# Minimum direct gap and ionisation energy across films that contain calcium

Here we have 19 films that contain calcium, and the table gives their minimum direct gap and ionisation energy as we calculate them with r2SCAN in the unnamed plane-wave code.

| crystal | crystal structure | film | minimum direct gap (eV) | ionisation energy (eV) |
|---|---|---|---|---|
| Ca2Ge3O8(110) | C2/m | 10.3 Å | 3.8 | 6.9 |
| Ca2VN3(001) | C2/c | 11.5 Å | 1.9 | 4.6 |
| CaC2(001) | I4/mmm | 6.3 Å | 2.7 | 6.1 |
| SrCaCu2P2(11-20) | P-3m1 | 8.0 Å | 0.9 | 3.4 |
| CaClF(11-20) | P6_3/mmc | 7.9 Å | 6.2 | 7.3 |
| CaCu2S2(11-20) | P-3m1 | 15.4 Å | 1.6 | 4.0 |
| KCaCO3F(11-20) | P-6m2 | 5.2 Å | 4.7 | 5.9 |
| CaSO4(100) | Cmcm | 10.5 Å | 6.5 | 7.8 |
| Ca2PN3(001) | Cmce | 16.8 Å | 3.0 | 4.2 |
| Ca2SnO4(100) | Pbam | 11.5 Å | 2.3 | 5.8 |
| Ca4P2O(100) | I4/mmm | 11.3 Å | 0.4 | 3.0 |
| Ba6Sr5Ca4S15(100) | – | 11 Å, Ca at the surface | 2.0 | 4.5 |
| Ca2PtO4(100) | Pbam | 11.4 Å | 0.9 | 4.4 |
| Sr3Ca2PbCl12(11-20) | – | 8 Å, Ca at the surface | 4.6 | 6.4 |
| CaZnO2(11-20) | R-3m | 6.4 Å | 2.0 | 4.2 |
| CaLi2SiO4(100) | I-42m | 7.5 Å | 4.2 | 7.2 |
| Ca6Pb4S5F10(11-20) | – | 10 Å, Pb at the surface | 2.6 | 5.2 |
| CaMgGe(110) | half-Heusler | 9.6 Å | 1.1 | 3.7 |
| CaPbH4(100) | Pmn2_1 | 5.4 Å | 1.8 | 4.2 |

If we scan the minimum direct gap column, CaSO4(100) comes out on top and Ca4P2O(100) ends up at the bottom. When the minimum direct gap goes up, the ionisation energy mostly goes up with it.

Ca2PN3(001) breaks this: its minimum direct gap is 3.0 eV against 1.9 eV for Ca2VN3(001), so it has the larger minimum direct gap, yet its ionisation energy of 4.2 eV is lower than the 4.6 eV of Ca2VN3(001). Averaging the minimum direct gap over the 3 crystals that contain fluorine gives 4.5 eV. Over the remaining crystals it gives 2.5 eV.